## Computed electron affinity and band gap for a set of films that contain aluminium

Below are 9 films that contain aluminium. For each one, GPAW 26.7.0 calculations at the HSE06@PBE level give the electron affinity and band gap shown. The crystal structures were relaxed with PBE before these calculations.

| crystal | crystal structure | film | electron affinity (eV) | band gap (eV) |
|---|---|---|---|---|
| RbAlO2(010) | Pna2_1 | 8.0 Å | 1.5 | 4.343 |
| GaAl3N4(11-20) | P3m1 | 4.7 Å | 3.3 | 2.947 |
| Al2GaP3(100) | I-4m2 | 3.9 Å | 3.4 | 3.017 |
| Al2GaAs3(100) | I-4m2 | 4.1 Å | 3.4 | 2.492 |
| Al2GaAsN2(100) | P2_1 | 15.5 Å | 3.5 | 2.459 |
| AlAgO2(11-20) | R-3m | 8.7 Å | 3.7 | 2.667 |
| GaAlSb2(010) | Cm | 8.8 Å | 3.7 | 1.258 |
| AlGa5As6(010) | Cm | 18.3 Å | 3.9 | 1.424 |
| AlInP2(11-20) | R3m | 10.1 Å | 4.1 | 1.779 |

Of all entries, RbAlO2(010) shows the largest band gap (4.343 eV) and GaAlSb2(010) the smallest (1.258 eV). As the band gap rises, the electron affinity tends to fall. Compare AlInP2(11-20) and GaAlSb2(010): the band gap is 1.779 eV for AlInP2(11-20) and 1.258 eV for GaAlSb2(010), while the electron affinity is 4.1 eV and 3.7 eV. So AlInP2(11-20) has the larger band gap but a larger electron affinity.